For 12 crystals of space group Cmm2 that contain oxygen, density and mean nearest-neighbour distance were computed at the r2SCAN level using VASP 6.6.1 and are summarized in the table. The mean atomic mass is not a calculated quantity. It follows directly from the chemical formula.

```
crystal     density (g/cm³)  mean nearest-neighbour distance (Å)  mean atomic mass (u)
V2MoO8                 3.78                                 1.73                 29.62
HfSiGeSnO8             7.01                                 1.86                 43.83
Hf2TiSiO8              7.26                                 1.89                 46.74
Hf2SiSnO8              7.88                                 1.91                 52.65
TiGeSn2O8              6.11                                 1.95                 40.49
TiIrW2O8               9.23                                 1.95                 61.31
Ir2RuWO8              10.09                                 1.95                 66.45
TaIr2WO8              10.70                                 1.96                 73.10
HfGeSn2O8              7.42                                 1.97                 51.38
ZrGeSn2O8              6.30                                 1.97                 44.11
Hf2TiNbO8              7.31                                 2.02                 52.15
CuSn2O3                5.62                                 2.03                 58.16
```

- The density ranges from 3.78 g/cm³ for V2MoO8 to 10.70 g/cm³ for TaIr2WO8.
- Crystals with a higher mean atomic mass tend to have a higher density.
- For CuSn2O3 and Hf2TiSiO8 the trend does not hold: CuSn2O3 has the higher mean atomic mass (58.16 u, 46.74 u for Hf2TiSiO8), and its density of 5.62 g/cm³ is lower than the 7.26 g/cm³ of Hf2TiSiO8.
- The lower density of CuSn2O3, despite its heavier atoms, results from the larger volume they occupy: 17.2 Å³ per atom for CuSn2O3 against 10.7 Å³ for Hf2TiSiO8. Since density is mean atomic mass divided by volume per atom, this accounts for the difference.